# Computed density, mean nearest-neighbour distance and elastic constant C12 of crystals of space group P-62m

What you see in the table are the density, mean nearest-neighbour distance and elastic constant C12 of 9 crystals of space group P-62m, calculated with PET-OMat-S using UPET 0.3.1.

| crystal | density (g/cm³) | mean nearest-neighbour distance (Å) | C12 (GPa) |
|---|---|---|---|
| Pt6Si2Ge | 15.7 | 2.450 | 220 |
| MnFeBi | 9.9 | 2.705 | 186 |
| Ti3Ir3Si2Ge | 10.4 | 2.508 | 152 |
| VNiSi | 6.2 | 2.363 | 124 |
| MnPdSi | 7.7 | 2.423 | 119 |
| LaHf3Bi5 | 7.8 | 2.892 | 48 |
| La2Zn6Sn3 | 6.9 | 2.782 | 45 |
| Ba2NaLiSb2 | 4.4 | 3.293 | 24 |
| K5CuSe3 | 2.5 | 2.906 | 22 |

In general, a higher elastic constant C12 comes with a higher density in this table, with some exceptions. Not every pair fits. For VNiSi the elastic constant C12 is 124 GPa and for LaHf3Bi5 it is 48 GPa, so VNiSi is ahead there. Its density, however, is lower: 6.2 g/cm³ for VNiSi, 7.8 g/cm³ for LaHf3Bi5.